Table of surface energy, band gap, electron affinity and ionisation energy for films with (010) faces

The surface energy, band gap, electron affinity and ionisation energy shown here for 17 films with (010) faces are calculated values. VASP 6.6.1 was used, with r2SCAN as the method.

```
crystal           crystal structure    film  surface energy (J/m²)  band gap (eV)  electron affinity (eV)  ionisation energy (eV)
Sc4AlInN6(010)                 C2/m  14.0 Å                  2.805          0.924                    2.57                    3.50
Sc2AlIn3N6(010)                C2/m  14.4 Å                  2.050          0.626                    3.30                    3.93
ScAlN2(010)                  Pna2_1   3.4 Å                  1.735          2.488                    1.98                    4.47
Pb3Se2S(010)                   Immm   6.0 Å                  0.153          1.790                    2.81                    4.60
Al2BAs3(010)                   Imm2   5.7 Å                  1.153          0.266                    4.46                    4.73
Tl3AsSe2S(010)                   Cm  14.4 Å                  0.235          1.341                    3.44                    4.78
Na5LiC6(010)                   Imm2  12.1 Å                  0.458          3.744                    1.15                    4.89
Al5GaSb6(010)                    Cm   6.6 Å                  0.694          0.282                    4.78                    5.06
AlGaIn4As6(010)                  Cm  18.9 Å                  0.610          0.895                    4.18                    5.07
Na2HfZnO4(010)                 C2/m   6.3 Å                  1.468          2.830                    2.30                    5.13
AlGa3As3P(010)                   Cm   6.0 Å                  0.840          0.591                    4.86                    5.45
Mg2Zn4Te3S3(010)                 Cm  18.5 Å                  0.159          1.863                    3.67                    5.54
PbSO3(010)                   P2_1/m   5.3 Å                  0.349          3.820                    2.62                    6.44
HfTiO4(010)                P2_12_12   5.1 Å                  1.314          3.359                    3.65                    7.01
V2CdO6(010)                    C2/m   7.2 Å                  0.607          3.111                    4.66                    7.77
BaCl2(010)                     Pnma   4.7 Å                  0.215          6.365                    1.80                    8.17
SiO2(010)                        Cc   4.4 Å                  0.660          6.339                    2.37                    8.71
```

For BaCl2(010), a band gap of 6.365 eV is calculated, which is the largest in the table. The smallest band gap is that of Al2BAs3(010), 0.266 eV. When the crystals are compared by electron affinity, those with the larger values are mostly found to have a smaller band gap. V2CdO6(010) and Sc4AlInN6(010) go against this. Although the electron affinity of V2CdO6(010) (4.66 eV) is larger than that of Sc4AlInN6(010) (2.57 eV), a larger band gap is obtained for V2CdO6(010): 3.111 eV against 0.924 eV. A mean band gap of 0.867 eV is found for the 7 crystals that contain aluminium, compared with 3.456 eV for the rest.